## Worked example: formation energy and lattice parameter a of crystals of space group F-43m that contain tin

Consider the following 7 crystals of space group F-43m that contain tin. Their formation energy and lattice parameter a were calculated using SIESTA at the PBE level, and the results are given in the table.

```
crystal     formation energy (eV/atom)  a (Å)
BaZrSnPbO6                     −2.4564   8.38
BaHfTiSnO6                     −2.8402   8.17
MgAu4Sn                        −0.1432   7.91
MgAg4Sn                        −0.0443   7.87
MgCu4Sn                        −0.1340   7.08
InNiCuSn                        0.4263   6.61
NiCuAgSn                        0.2190   6.31
```

No crystal in the table exceeds the lattice parameter a of BaZrSnPbO6, which is 8.38 Å, and none falls below that of NiCuAgSn, which is 6.31 Å. As a general tendency, where the lattice parameter a is larger, the formation energy is lower. Compare BaZrSnPbO6 with BaHfTiSnO6: BaZrSnPbO6 has the larger lattice parameter a, 8.38 Å as against 8.17 Å, and yet its formation energy (−2.4564 eV/atom) is higher than that of BaHfTiSnO6 (−2.8402 eV/atom). Of the crystals listed, 3 contain copper. Their mean lattice parameter a is 6.67 Å, against 8.08 Å for the others. The series MgCu4Sn 7.08 Å, MgAg4Sn 7.87 Å, MgAu4Sn 7.91 Å shows the lattice parameter a growing steadily as one element is replaced by the next one down its group.